Properties of crystals that contain molybdenum: elastic constant C33 and elastic constant C13

For 14 crystals that contain molybdenum, the elastic constant C33 and elastic constant C13 were computed with PET-OMat-S using UPET, and the results are given in the table. The chemical formula fixes the mean atomic mass, so this quantity requires no calculation.

```
crystal     structure  C33 (GPa)  mean atomic mass (u)  C13 (GPa)
VMoN2            P312     777.91                  43.7     197.08
Ta5MoN6         P-6m2     734.34                  90.4     180.69
TaMoB4          P-6m2     540.54                  53.4     189.02
Ti3Cr2MoN6        P-6     537.37                  35.6     115.74
NbWMoSi6         I4mm     425.80                  60.1      95.04
HfMo2SiO8         I-4     381.62                  43.9     130.64
TiPt2Mo5        P-4m2     373.43                 114.7     157.60
NbCo2Mo          P4mm     282.62                  76.7     155.33
Al3Mo2         I4/mmm     266.93                  54.6      91.30
NiMo2          I4/mmm     266.06                  83.5     168.75
VMoC            I-4m2     252.23                  53.0     131.21
Al5AgWMo       P4/mmm     247.52                  65.3      80.50
Al10CoMo          R-3     230.24                  35.4      78.60
CsFeMoP2        I-4m2      53.90                  69.3      24.84
```

At 197.08 GPa, VMoN2 has the highest elastic constant C13 in the table, and CsFeMoP2, at 24.84 GPa, has the lowest. Crystals with a higher elastic constant C13 generally have a higher elastic constant C33 as well. The tendency does not hold for NiMo2 and Ti3Cr2MoN6: NiMo2 has the higher elastic constant C13 of the two, 168.75 GPa against 115.74 GPa, but its elastic constant C33, 266.06 GPa, is lower than that of Ti3Cr2MoN6, 537.37 GPa. Taken as a group, the 3 crystals that contain aluminium average 83.47 GPa in elastic constant C13. The others average 140.54 GPa.